The table lists 9 crystals of space group Cmcm with their formation energy, transverse speed of sound and Poisson's ratio. All values were calculated with PET-OMAD-S in UPET.

```
crystal  formation energy (eV/atom)  transverse speed of sound (km/s)  Poisson's ratio
Hf3AlN                       -1.041                              2.65           0.2542
Zr2HfN3                      -1.966                              3.86           0.2625
NaAgS                        -0.567                              1.84           0.2632
LiTi2N3                      -1.499                              4.45           0.2691
RbAg2I3                      -0.744                              1.10           0.2702
SrPd                         -0.540                              1.80           0.2944
NaMg2                         0.082                              2.61           0.2954
Mg2Cd                        -0.092                              2.01           0.3208
Pd3Mo2                       -0.059                              2.82           0.3294
```

The formation energy ranges from -1.966 eV/atom for Zr2HfN3 to 0.082 eV/atom for NaMg2. As a tendency, the formation energy is higher in crystals whose Poisson's ratio is higher. Zr2HfN3 and Hf3AlN break the tendency. With 0.2625, Zr2HfN3 has a higher Poisson's ratio than Hf3AlN, which has 0.2542. Yet the formation energy of Zr2HfN3, -1.966 eV/atom, is lower than that of Hf3AlN, -1.041 eV/atom. Of the crystals in the table, 3 contain nitrogen. They average -1.502 eV/atom in formation energy. The remaining crystals average -0.320 eV/atom.